### Crystals of space group P4/mmm, calculated longitudinal speed of sound and elastic constant C11

Listed are 8 crystals of space group P4/mmm with their longitudinal speed of sound and elastic constant C11, as calculated with PBEsol in the unnamed code.

| crystal | longitudinal speed of sound (km/s) | C11 (GPa) |
|---|---|---|
| Na2TaNbO6 | 7.89 | 453.5 |
| ZrAl6W | 6.64 | 211.7 |
| CdGeSe2 | 4.23 | 116.9 |
| Al3Ni2Ru | 6.88 | 270.9 |
| Al5Co4Ru | 7.36 | 324.5 |
| ZrTaB2 | 6.44 | 376.4 |
| Mn4Co3Pd | 6.14 | 299.1 |
| TaAlCu2 | 5.08 | 225.7 |

In most cases, the longitudinal speed of sound increases as the elastic constant C11 does. ZrTaB2 departs from this. Its elastic constant C11 is higher than that of Al3Ni2Ru (376.4 GPa against 270.9 GPa), yet its longitudinal speed of sound is lower (6.44 km/s against 6.88 km/s). The elastic constant C11 ranges from 116.9 GPa for CdGeSe2 to 453.5 GPa for Na2TaNbO6.